**Densities of states near the Fermi level in crystals that contain zirconium**

For 13 crystals that contain zirconium I computed the densities of states near the Fermi level using LDA as implemented in CP2K 2026.2. The values are collected below. The geometries come from an earlier relaxation with r2SCAN. Mean atomic masses follow from the formulas and are given here only for comparison.

| crystal | structure | DOS within 0.2 eV of the Fermi level (states/eV per atom) | mean atomic mass (u) |
|---|---|---|---|
| Zr3Ag | I4/mmm | 1.17 | 95.4 |
| Zr3As | P6_3/mmc | 1.09 | 87.1 |
| Zr2Ni | I4/mcm | 1.06 | 80.4 |
| Zr3Al | P6_3/mmc | 0.87 | 75.2 |
| MgZr3 | I4/mmm | 0.81 | 74.5 |
| Zr3O | P6_322 | 0.73 | 72.4 |
| Zr4CuAg | C2/m | 0.69 | 89.4 |
| Zr6ZnSb2 | P-62m | 0.67 | 95.1 |
| Zr2TiMoN4 | I-4m2 | 0.56 | 47.8 |
| ZrTiVN3 | P3m1 | 0.51 | 38.7 |
| ZrMo3C2N2 | P-3m1 | 0.39 | 53.9 |
| ZrTiN2 | P-6m2 | 0.29 | 41.8 |
| ZrTiC2 | R-3m | 0.16 | 40.8 |

There is a tendency for the mean atomic mass to be higher in crystals whose density of states near the Fermi level is higher, but it does not hold for every pair. An exception I find is Zr3Al, whose density of states near the Fermi level (0.87 states/eV per atom) is higher than that of Zr6ZnSb2 (0.67 states/eV per atom) while its mean atomic mass (75.2 u) is lower than that of Zr6ZnSb2 (95.1 u).

Mean density of states near the Fermi level: 0.38 states/eV per atom over the 4 crystals that contain titanium, 0.83 states/eV per atom over the rest. Of all entries, Zr3Ag comes out with the highest density of states near the Fermi level (1.17 states/eV per atom), while ZrTiC2 has the lowest (0.16 states/eV per atom).